### Mean nearest-neighbour distance, formation energy and density of crystals that contain tellurium

This table holds calculated values for 10 crystals that contain tellurium. It gives their mean nearest-neighbour distance, formation energy and density. optB88-vdW in SIESTA 5.4.2 was used. Mean atomic mass is fixed by the formula. It is not an output of the calculations.

```
crystal,mean nearest-neighbour distance (Å),mean atomic mass (u),formation energy (eV/atom),density (g/cm³)
MnBiTe3 (C2/m),2.8069,129,-0.080,6.93
ZrNbTe2S2 (P-6m2),2.7328,84,-0.947,5.67
NaMn2InTe4 (I-42m),2.7748,95,-0.310,4.57
MoTeSe (P-6m2),2.6757,101,-0.426,6.93
Ge2SbAsTe5 (P3m1),3.0065,109,-0.082,5.91
PbTe (rock salt),3.2951,167,-0.447,7.77
W2Mo2Te7Se (Pm),2.7453,128,-0.146,7.98
Bi4TeSe2S3 (P2/m),2.8831,122,-0.450,6.95
Pd4Bi4TeSe3 (R3),2.7454,136,-0.313,9.11
Pd2Bi2TeSe (P2_1),2.7659,140,-0.293,9.15
```

The density is highest for Pd2Bi2TeSe (9.15 g/cm³) and lowest for NaMn2InTe4 (4.57 g/cm³). Crystals with a higher density mostly have a higher mean atomic mass. Compare Pd4Bi4TeSe3 and PbTe. Pd4Bi4TeSe3 has a higher density, 9.11 g/cm³ against 7.77 g/cm³. Yet its mean atomic mass is lower, 136 u against 167 u. PbTe has heavier atoms, yet it is less dense than Pd4Bi4TeSe3. The reason is that its atoms take up more room. The volume per atom is 35.8 Å³ for PbTe and 24.7 Å³ for Pd4Bi4TeSe3. The mean density is 8.02 g/cm³ for the crystals that contain selenium. There are 5 of them. The mean for all other crystals is 6.17 g/cm³.